## Band gaps of crystals of space group P6_3/mmc: calculated values

Calculations with r2SCAN in GPAW gave the band gaps shown below for 10 crystals of space group P6_3/mmc. The geometries used here come from an earlier relaxation with PBEsol. No calculation is needed for the mean atomic mass, which follows from the formula.

| crystal | mean atomic mass (u) | band gap (eV) |
|---|---|---|
| SiO2 | 20 | 6.06 |
| GeO2 | 35 | 3.57 |
| NaLiSe2 | 47 | 0.70 |
| MnNiSi | 47 | 0.00 |
| AlInS3 | 48 | 1.80 |
| SnO2 | 50 | 2.41 |
| Ti2Ga | 55 | 0.00 |
| Fe3Sn | 72 | 0.00 |
| LaCrGe3 | 82 | 0.00 |
| Ag | 108 | 0.00 |

As a rule, the band gap is smaller for the crystals whose mean atomic mass is higher. Compare SnO2 and MnNiSi. The mean atomic mass is 50 u for SnO2 and 47 u for MnNiSi, and the band gap is 2.41 eV for SnO2 and 0.00 eV for MnNiSi. The crystal with the higher mean atomic mass thus has the larger band gap, against the tendency. The series SiO2 6.06 eV, GeO2 3.57 eV, SnO2 2.41 eV replaces one element by the next one down its group. The band gap decreases at every step.